Table of minimum direct gap, ionisation energy and electron affinity for films with (11-20) faces

The table lists the minimum direct gap, ionisation energy and electron affinity of 7 films with (11-20) faces, calculated with HSE06@PBE in GPAW 26.7.0. All structures had first been relaxed, using PBE.

| crystal | crystal structure | film | minimum direct gap (eV) | ionisation energy (eV) | electron affinity (eV) |
|---|---|---|---|---|---|
| Al2Ga2BiSb2As(11-20) | – | 9 Å, As at the surface | 1.14 | 4.936 | 3.79 |
| AlGa2Sb3(11-20) | P3m1 | 8.8 Å | 1.51 | 4.952 | 3.70 |
| InAlN2(11-20) | R3m | 5.0 Å | 1.56 | 5.753 | 4.32 |
| AlGaSbP(11-20) | R3m | 8.3 Å | 1.71 | 5.294 | 3.79 |
| GaP(11-20) | wurtzite | 9.7 Å | 2.55 | 5.907 | 3.64 |
| CdPbTeSe(11-20) | R3m | 4.4 Å | 2.83 | 5.670 | 2.98 |
| LiTaO3(11-20) | R3c | 5.2 Å | 5.61 | 7.520 | 1.94 |

The largest electron affinity in the table belongs to InAlN2(11-20), 4.32 eV, the smallest to LiTaO3(11-20), 1.94 eV. As a rule, where the electron affinity is larger, the minimum direct gap is smaller. Compare InAlN2(11-20) with Al2Ga2BiSb2As(11-20): electron affinity 4.32 eV against 3.79 eV, minimum direct gap 1.56 eV against 1.14 eV. The electron affinity of InAlN2(11-20) is larger, and still its minimum direct gap is larger. The 4 crystals that contain aluminium have a mean electron affinity of 3.90 eV, the others one of 2.85 eV.